### Table of volume per atom, density and formation energy for crystals of space group P3m1 that contain tellurium

Calculations with LDA in CP2K gave the volume per atom, density and formation energy of the 7 crystals of space group P3m1 that contain tellurium listed here. The mean atomic mass listed for each crystal followed from its formula and was not computed.

```
crystal         volume per atom (Å³)  density (g/cm³)  mean atomic mass (u)  formation energy (eV/atom)
Zn4TeSeS2                     21.534              5.1                 66.53                      -0.688
AlSb2AsTe5                    28.220              6.4                109.27                      -0.090
Hg4TeSeS2                     27.766              8.0                134.13                      -0.190
Al2TeSe                       26.900              4.0                 65.13                      -0.513
Cd4TeSeS2                     27.340              5.5                 90.04                      -0.526
YInGe2Te5                     28.636              6.4                109.67                      -0.488
Al4In4Te2Se3S3                26.100              4.6                 72.22                      -0.562
```

The table showed a tendency for crystals of larger volume per atom to have a higher formation energy. Compared with Al2TeSe, Cd4TeSeS2 had a larger volume per atom, 27.340 Å³ against 26.900 Å³, but a lower formation energy, -0.526 eV/atom against -0.513 eV/atom, contrary to the tendency. No crystal in the table exceeded AlSb2AsTe5 in formation energy, which came to -0.090 eV/atom, and none fell below Zn4TeSeS2, at -0.688 eV/atom. The formation energy increased at every step along Zn4TeSeS2 -0.688 eV/atom, Cd4TeSeS2 -0.526 eV/atom, Hg4TeSeS2 -0.190 eV/atom, in which only one element changed, moving down its group.